Summary of density, volume per atom and formation energy in crystals that contain carbon

LAK calculations in VASP give the density, volume per atom and formation energy shown below for 14 crystals that contain carbon. Unlike the other columns, the mean atomic mass follows from the formula alone.

```
crystal             density (g/cm³)  volume per atom (Å³)  mean atomic mass (u)  formation energy (eV/atom)
Sn3C5 (P-43m)                  6.47                  13.3                    52                        1.23
SiSn2C (P-4m2)                 5.20                  22.2                    69                        0.70
Hf3Fe6Sn2C (P-3m1)            11.04                  14.0                    93                        0.68
SiSn3C4 (P-43m)                6.06                  14.8                    54                        0.56
Si2GeC (P3m1)                  3.71                  15.8                    35                        0.41
CuCSN (P6_3mc)                 2.85                  17.7                    30                       −0.01
HfTa2SiC4 (P3m1)               9.28                  13.8                    77                       −0.12
TaWCN (R3m)                   14.67                  11.1                    98                       −0.34
Y6Al2C (Fm-3m)                 4.25                  26.0                    67                       −0.38
Ta2VC3 (P-3m1)                11.66                  10.7                    75                       −0.60
Ta3NbC4 (Pm-3m)               12.48                  11.4                    85                       −0.66
Sc3AlC (Pm-3m)                 3.10                  18.6                    35                       −0.68
VWCO (R3m)                    10.35                  10.5                    66                       −0.75
TiNbCN (P4/mmm)                6.39                  10.8                    42                       −1.10
```

Values of volume per atom run from 10.5 Å³ (VWCO) up to 26.0 Å³ (Y6Al2C). Where the volume per atom is larger, the density is usually lower. This does not hold for Hf3Fe6Sn2C and TiNbCN. Although Hf3Fe6Sn2C has the larger volume per atom (14.0 Å³ against 10.8 Å³), its density of 11.04 g/cm³ is higher than the 6.39 g/cm³ of TiNbCN. The mean atomic mass explains why Hf3Fe6Sn2C is denser than TiNbCN despite its larger volume per atom: 93 u for Hf3Fe6Sn2C against 42 u for TiNbCN. In a further exception, the volume per atom of TaWCN is larger than that of VWCO, 11.1 Å³ against 10.5 Å³, while its density is higher, 14.67 g/cm³ against 10.35 g/cm³. Although the atoms of TaWCN take up more room, TaWCN is the denser of the two. Its mean atomic mass, 98 u, exceeds that of VWCO, 66 u, and this accounts for the difference.